The table below lists the defect formation energy, outward shift of the neighbours and maximum shift of a host atom of 13 point defects in crystals that contain aluminium, all of which were calculated with PET-OMat-S+D3(BJ) in UPET.

```
crystal      crystal structure                                                                        defect  defect formation energy (eV)  mean outward shift of neighbours (Å)  max. shift of a host atom (Å)
Al2AsP                    P3m1                                    As vacancy (site 3 of 3), cell of 47 atoms                           3.6                                 -0.20                          0.208
Al4Sb3As                 P-43m                                           As-on-Sb antisite, cell of 32 atoms                          -0.6                                 -0.15                          0.151
AlGa3AsP3                  R3m                                     P vacancy (site 2 of 3), cell of 31 atoms                           3.2                                 -0.15                          0.325
ScAl3O6                  P-3m1                                           Al-on-Sc antisite, cell of 40 atoms                           1.4                                 -0.13                          0.137
AlSb                    Cmc2_1  Al-on-Sb antisite, −1% biaxial strain in the (10-10) plane, cell of 32 atoms                           2.5                                 -0.10                          0.117
AlGa5N6                     Cm                                     N vacancy (site 6 of 6), cell of 23 atoms                           3.1                                 -0.06                          0.079
AlP                zinc blende                                            P-on-Al antisite, cell of 32 atoms                           3.9                                 -0.01                          0.020
AlGa2In2P5                 R3m                             Al-on-P antisite (next to 4 In), cell of 30 atoms                           2.6                                  0.08                          0.240
Al5AsP4                    I-4                                           Al-on-As antisite, cell of 40 atoms                           3.9                                  0.13                          0.139
Al2In4SbAs5                 Cm                             Sb-on-As antisite (site 4 of 5), cell of 36 atoms                           0.6                                  0.13                          0.164
GaAlN2                      Cm                                    Ga vacancy (site 2 of 3), cell of 23 atoms                           7.6                                  0.14                          0.176
ScAl2In3N6                  Cm                             In-on-Al antisite (site 2 of 2), cell of 36 atoms                           2.6                                  0.22                          0.244
Al3GaBiSb3                Pmm2                                           Sb-on-Ga antisite, cell of 32 atoms                           1.6                                  0.26                          0.267
```

The maximum shift of a host atom ranges from 0.020 Å for the P-on-Al antisite in AlP, which has the smallest maximum shift of a host atom, up to 0.325 Å for the P vacancy in AlGa3AsP3, which has the largest maximum shift of a host atom. For these crystals, the maximum shift of a host atom and the outward shift of the neighbours vary without any clear connection to each other. Although the maximum shift of a host atom of the Al-on-Sc antisite in ScAl3O6 (0.137 Å) is almost equal to that of the Al-on-As antisite in Al5AsP4 (0.139 Å), the two crystals differ clearly in outward shift of the neighbours, with -0.13 Å and 0.13 Å.

Here the defects are neutral, with energies calculated for the exchange of atoms with the pure elements.